This table covers 10 crystals that contain aluminium. Its columns hold the effective hole mass, Poisson's ratio and longitudinal speed of sound, which we obtain from LDA calculations in CP2K 2026.2.

| crystal | structure | hole mass (mₑ) | Poisson's ratio | longitudinal speed of sound (km/s) |
|---|---|---|---|---|
| Al4SbAsP2 | Pmm2 | 0.359 | 0.26 | 6.24 |
| Al2InAsP2 | P3m1 | 0.220 | 0.28 | 5.87 |
| Al3SbAsP | P3m1 | 0.252 | 0.26 | 5.82 |
| ZnAl2SiAs4 | I-42m | 0.217 | 0.26 | 5.63 |
| Al4SbAs3 | P3m1 | 0.269 | 0.26 | 5.48 |
| AlIn2AsP2 | I-4m2 | 0.153 | 0.29 | 5.13 |
| Al4Sb3As | P-43m | 0.189 | 0.26 | 4.99 |
| Al2GaSb2As | Imm2 | 0.135 | 0.26 | 4.81 |
| Al3GaSb4 | P-43m | 0.146 | 0.26 | 4.63 |
| Al4Bi2SbAs | P-42m | 0.109 | 0.26 | 4.24 |

The effective hole mass ranges from 0.109 mₑ for Al4Bi2SbAs to 0.359 mₑ for Al4SbAsP2. Crystals with a larger effective hole mass mostly have a higher longitudinal speed of sound as well.

The tendency fails for Al4SbAs3 against Al2InAsP2: the effective hole mass of Al4SbAs3 is larger (0.269 mₑ versus 0.220 mₑ), and still its longitudinal speed of sound is lower (5.48 km/s versus 5.87 km/s). Splitting the table, we find a mean effective hole mass of 0.246 mₑ among the 4 crystals that contain phosphorus and 0.177 mₑ among the remaining ones.